# How crystals of four elements compare in band gaps

For 9 crystals of four elements, we calculated the band gaps with PBE+D3, using GPAW, and gathered the results in the table. These calculations start from structures that had already been relaxed with another method, r2SCAN. Unlike the other properties, the mean atomic mass needs no calculation beyond simple arithmetic, since it comes straight from the formula.

| crystal | structure | band gap (eV) | mean atomic mass (u) |
|---|---|---|---|
| NaCuH2S2 | Pccm | 1.67 | 25.45 |
| Mg5PbSe4S2 | Cm | 1.58 | 59.06 |
| CaMg2CdSe4 | Cm | 1.91 | 64.62 |
| Zn4TeSe2S | P-42m | 1.09 | 72.39 |
| Al2In4Sb3P3 | Cm | 0.00 | 80.95 |
| GaInAg2Se4 | I-4 | 0.19 | 89.52 |
| ZnSnSbAs | P-4 | 0.00 | 95.19 |
| AlGa2In3Sb6 | C222 | 0.00 | 103.45 |
| AlIn3Au2Sb6 | C222 | 0.00 | 124.66 |

Split the table in two. The 4 crystals that contain antimony average 0.00 eV in band gap, the others 1.29 eV. Look down the table and a trend appears: crystals whose mean atomic mass is higher usually have a band gap that is smaller. Not every crystal fits. CaMg2CdSe4 has a mean atomic mass of 64.62 u and NaCuH2S2 one of 25.45 u, so the mean atomic mass of CaMg2CdSe4 is higher. Yet the band gap of CaMg2CdSe4 is larger: 1.91 eV against 1.67 eV.